**Mean nearest-neighbour distance and density of crystals that contain silicon**

This table collects calculated mean nearest-neighbour distance and density for 9 crystals that contain silicon, obtained with PBE in CP2K.

```
crystal               mean nearest-neighbour distance (Å)  density (g/cm³)
SiO2 (Imma)                                         1.618            1.753
Ni2Pd2PtRuSi3 (Amm2)                                2.372            9.777
NiPdSi4 (R-3m)                                      2.390            5.123
HfCo2MoSi2 (Pmc2_1)                                 2.395            9.216
SiGe (C2/m)                                         2.398            3.793
IrSi (P2_13)                                        2.482           13.510
SiGe4Sn (Imm2)                                      2.521            4.748
NbWSi2Ge2 (Cmmm)                                    2.687            8.745
ZrSiGe (F222)                                       2.714            6.045
```

No clear trend links the density to the mean nearest-neighbour distance here. Of all entries, ZrSiGe has the largest mean nearest-neighbour distance (2.714 Å) and SiO2 the smallest mean nearest-neighbour distance (1.618 Å).

The calculations say nothing about whether each crystal can actually be made. Several of them are hypothetical.